Formation energy and maximum zone-centre phonon frequency without LO shift for a set of crystals of two elements

Please find below the formation energy and maximum zone-centre phonon frequency without LO shift of 7 crystals of two elements, which I calculated with WC in SIESTA.

| crystal | structure | formation energy (eV/atom) | max. phonon at Γ, no LO shift (cm⁻¹) |
|---|---|---|---|
| NbMo3 | Cmmm | -0.0606 | 263 |
| InAu2 | P6_3/mmc | -0.1010 | 170 |
| AlIn3 | P4/mmm | 0.0856 | 185 |
| Au2S | Pn-3m | 0.1306 | 418 |
| BaIn3 | Cu3Au type | -0.3390 | 121 |
| PbS | rock salt | -0.6502 | 91 |
| CuAg3 | Cu3Au type | 0.0803 | 208 |

Crystals with a higher formation energy tend, on the whole, to have a higher maximum zone-centre phonon frequency without LO shift as well. For AlIn3 and NbMo3 the tendency is reversed. The formation energy is 0.0856 eV/atom for AlIn3 and -0.0606 eV/atom for NbMo3, while the maximum zone-centre phonon frequency without LO shift is 185 cm⁻¹ and 263 cm⁻¹, so that the maximum zone-centre phonon frequency without LO shift of AlIn3 is lower despite its higher formation energy.